# Effective electron mass, mean nearest-neighbour distance and density of crystals that contain selenium

Using VASP at the AM05 level, we obtain the effective electron mass, mean nearest-neighbour distance and density for 12 crystals that contain selenium. The table below summarizes them.

```json
[
  {"crystal": "Zn4TeSe2S (Pm)", "electron mass (mₑ)": 0.12, "mean nearest-neighbour distance (Å)": 2.410, "density (g/cm³)": 5.20},
  {"crystal": "MgZnSe2 (Fd-3m)", "electron mass (mₑ)": 0.22, "mean nearest-neighbour distance (Å)": 2.667, "density (g/cm³)": 5.31},
  {"crystal": "Rb2Se (antifluorite)", "electron mass (mₑ)": 0.32, "mean nearest-neighbour distance (Å)": 3.486, "density (g/cm³)": 3.18},
  {"crystal": "Na2Se (antifluorite)", "electron mass (mₑ)": 0.24, "mean nearest-neighbour distance (Å)": 2.952, "density (g/cm³)": 2.62},
  {"crystal": "K2Na3Ag3Se4 (Cm)", "electron mass (mₑ)": 0.26, "mean nearest-neighbour distance (Å)": 2.741, "density (g/cm³)": 3.87},
  {"crystal": "K2Se (antifluorite)", "electron mass (mₑ)": 0.33, "mean nearest-neighbour distance (Å)": 3.333, "density (g/cm³)": 2.29},
  {"crystal": "Zn4Te2SeS (C2)", "electron mass (mₑ)": 0.11, "mean nearest-neighbour distance (Å)": 2.456, "density (g/cm³)": 5.33},
  {"crystal": "VCu3Se3S (R3m)", "electron mass (mₑ)": 1.53, "mean nearest-neighbour distance (Å)": 2.274, "density (g/cm³)": 5.11},
  {"crystal": "Cs2GaBSe6 (P2_1)", "electron mass (mₑ)": 0.85, "mean nearest-neighbour distance (Å)": 2.488, "density (g/cm³)": 4.20},
  {"crystal": "La4Se3S2O2 (Amm2)", "electron mass (mₑ)": 0.40, "mean nearest-neighbour distance (Å)": 2.541, "density (g/cm³)": 5.42},
  {"crystal": "AlInSe2 (Pmn2_1)", "electron mass (mₑ)": 0.26, "mean nearest-neighbour distance (Å)": 2.496, "density (g/cm³)": 5.02},
  {"crystal": "Li2Se (antifluorite)", "electron mass (mₑ)": 0.38, "mean nearest-neighbour distance (Å)": 2.594, "density (g/cm³)": 2.87}
]
```

The data reveal no systematic link between the effective electron mass and the density. In the series Li2Se 0.38 mₑ, Na2Se 0.24 mₑ, K2Se 0.33 mₑ, Rb2Se 0.32 mₑ, one element descends its group, and the effective electron mass rises at some steps and falls at others. Averaged over the 3 crystals that contain zinc, the effective electron mass is 0.15 mₑ. For the rest of the table it is 0.51 mₑ.